Band gaps for a set of crystals of space group Cm that contain arsenic

For 9 crystals of space group Cm that contain arsenic I calculated the band gaps with PBEsol, running the calculations in FLEUR MaX-R8.1. The table lists the results. The mean atomic mass is not a result of the calculations. It follows directly from each formula.

| crystal | mean atomic mass (u) | band gap (eV) |
|---|---|---|
| HfMoAs4 | 95.7 | 0.00 |
| TaNbAsP | 94.9 | 0.00 |
| GaIn3As4 | 89.2 | 0.00 |
| K4AgAuSbAs | 82.2 | 1.02 |
| In4As2PN | 81.8 | 0.00 |
| In3AsP2 | 80.2 | 0.29 |
| In4AsP3 | 78.4 | 0.28 |
| AlIn3As2P2 | 72.9 | 0.50 |
| AlGa3AsP3 | 50.5 | 1.35 |

Crystals with a higher mean atomic mass mostly have a smaller band gap. Compare K4AgAuSbAs with In4AsP3. With 82.2 u against 78.4 u, K4AgAuSbAs has a higher mean atomic mass, yet its band gap of 1.02 eV is larger than the 0.28 eV of In4AsP3.